# Longitudinal speed of sound, volume per atom, elastic constant C13 and elastic constant C33 calculated for crystals that contain sulfur

The following table reports calculated longitudinal speed of sound, volume per atom, elastic constant C13 and elastic constant C33 for 17 crystals that contain sulfur, obtained with PET-MAD-S 1.6 in UPET 0.3.1.

| crystal | longitudinal speed of sound (km/s) | volume per atom (Å³) | C13 (GPa) | C33 (GPa) |
|---|---|---|---|---|
| Cd6TeSe3S2 (P3m1) | 3.62 | 28.6 | 36 | 78.25 |
| Cd6TeSeS4 (P3m1) | 3.80 | 27.4 | 38 | 84.69 |
| HfTl2As2S6 (P-3) | 3.07 | 26.1 | 16 | 32.35 |
| Zn3Hg3Se2S4 (P3m1) | 3.69 | 23.8 | 41 | 113.68 |
| Cd5TeSe2S2 (I4mm) | 3.76 | 23.2 | 42 | 69.51 |
| GeSn2S3 (P-3m1) | 4.51 | 23.1 | 44 | 83.72 |
| Ta3VS10 (P-4) | 3.58 | 23.0 | 20 | 29.70 |
| Zr3PtS8 (R-3m) | 4.13 | 22.9 | 18 | 78.87 |
| ZnHgS2 (P3m1) | 3.85 | 22.7 | 45 | 122.13 |
| GeSnS2 (R-3m) | 4.59 | 22.3 | 43 | 84.88 |
| CuAgHgGeS4 (I-4) | 4.01 | 21.5 | 54 | 73.27 |
| CdCuS2 (P3m1) | 4.37 | 21.0 | 47 | 130.38 |
| GaInS3 (R-3) | 5.19 | 20.1 | 54 | 138.89 |
| LiGaS2 (I-42d) | 5.16 | 20.0 | 40 | 66.47 |
| MgZnPbS3 (P3m1) | 4.15 | 19.9 | 50 | 140.59 |
| Ti7NbS8 (P-6m2) | 6.99 | 15.0 | 84 | 251.80 |
| Ga2CS (R-3m) | 6.66 | 13.1 | 71 | 309.43 |

Among the crystals considered, Ti7NbS8 has the highest longitudinal speed of sound (6.99 km/s), whereas HfTl2As2S6 has the lowest longitudinal speed of sound (3.07 km/s). For the majority of entries, a crystal whose volume per atom is larger than that of another has a lower longitudinal speed of sound. This trend is not without exceptions. Cd6TeSeS4 has a larger volume per atom than Ta3VS10 (27.4 Å³ against 23.0 Å³), yet its longitudinal speed of sound is higher (3.80 km/s against 3.58 km/s). The 3 crystals that contain gallium have a mean longitudinal speed of sound of 5.67 km/s, compared with 4.15 km/s for the remaining crystals.